The rows hold 7 crystals that contain barium. Their band gaps are calculated values, obtained with PBE0@PBE in GPAW. The structures were relaxed beforehand with PBE. Unlike the other values, mean atomic mass is taken directly from the formula.

| crystal | structure | band gap (eV) | mean atomic mass (u) |
|---|---|---|---|
| Ba2SbPO6 | Fm-3m | 3.54 | 52.34 |
| Ba2ZnS3 | Pnma | 3.80 | 72.70 |
| Ba3SrO4 | Pm-3m | 4.41 | 70.45 |
| Ba3PbS2O10 | Cm | 5.49 | 52.71 |
| Ba2YNbO6 | Fm-3m | 5.52 | 55.25 |
| BaCaZr2O6 | P4/mmm | 5.78 | 45.59 |
| BaCl2 | fluorite | 7.49 | 69.41 |

BaCl2 has the largest band gap in the table, 7.49 eV. Ba2SbPO6 has the smallest band gap, 3.54 eV. The mean atomic mass does not follow the band gap in any clear way.